Calculated with PBE+D3(BJ) in the unnamed plane-wave code: net spin moment per atom, density and lattice parameter a of 7 crystals of space group P3m1. The formula alone gives the mean atomic mass. It is not an output of the calculations. Whether every one of these crystals can be made is not shown by such calculations. Some are known only on paper.

| crystal | net moment per atom (μB) | mean atomic mass (u) | density (g/cm³) | a (Å) |
|---|---|---|---|---|
| Zr3VSe7S | 0.093 | 75.79 | 5.582 | 3.6452 |
| TaRe2SnSe3S5 | 0.019 | 89.11 | 7.489 | 3.3710 |
| V2TeS3 | 0.254 | 54.28 | 4.967 | 3.2304 |
| Ta3VSeS7 | 0.066 | 74.77 | 6.860 | 3.2875 |
| Re2TeSe3 | 0.060 | 122.82 | 9.983 | 3.3185 |
| TaReSe3S | 0.047 | 106.02 | 9.027 | 3.3435 |
| Ti2V2SeS7 | 0.111 | 41.75 | 3.996 | 3.2805 |

0.254 μB for V2TeS3 is the largest net spin moment per atom listed. The smallest is 0.019 μB, for TaRe2SnSe3S5. As a rule, where the density is higher, the net spin moment per atom is smaller. Against the trend, Re2TeSe3 has a higher density than TaRe2SnSe3S5, 9.983 g/cm³ against 7.489 g/cm³, and a net spin moment per atom that is larger, 0.060 μB against 0.019 μB.